Computed density of states near the Fermi level and change in volume per atom for point defects in crystals that contain scandium

This table contains the density of states near the Fermi level and change in volume per atom of 6 point defects in crystals that contain scandium. All values were obtained from calculations with r2SCAN+D3(BJ) in the unnamed plane-wave code.

```
crystal  crystal structure                      defect  DOS within 0.4 eV of the Fermi level (states/eV per atom)  change in volume (%)
ScAl3           Cu3Au type                    12.5% Ti                                                       0.30                -1.297
Y3ScCu4              Im-3m  Ca-doped, cell of 32 atoms                                                       0.64                 1.424
Sc2C             CdI2 type                    11.1% Ge                                                       0.75                 4.367
Sc5Ge3            P6_3/mcm  Sn-doped, cell of 32 atoms                                                       0.57                 1.361
YSc4N5              I4/mmm  Hf-doped, cell of 50 atoms                                                       0.07                -1.352
ScAl2          cubic Laves                    12.5% Hf                                                       0.46                -0.727
```

Of the crystals in the table, Sc2C with 11.1% Ge has the highest density of states near the Fermi level (0.75 states/eV per atom) and Hf-doped YSc4N5 the lowest (0.07 states/eV per atom). Sorting the table by density of states near the Fermi level or by change in volume per atom yields an identical order of the crystals.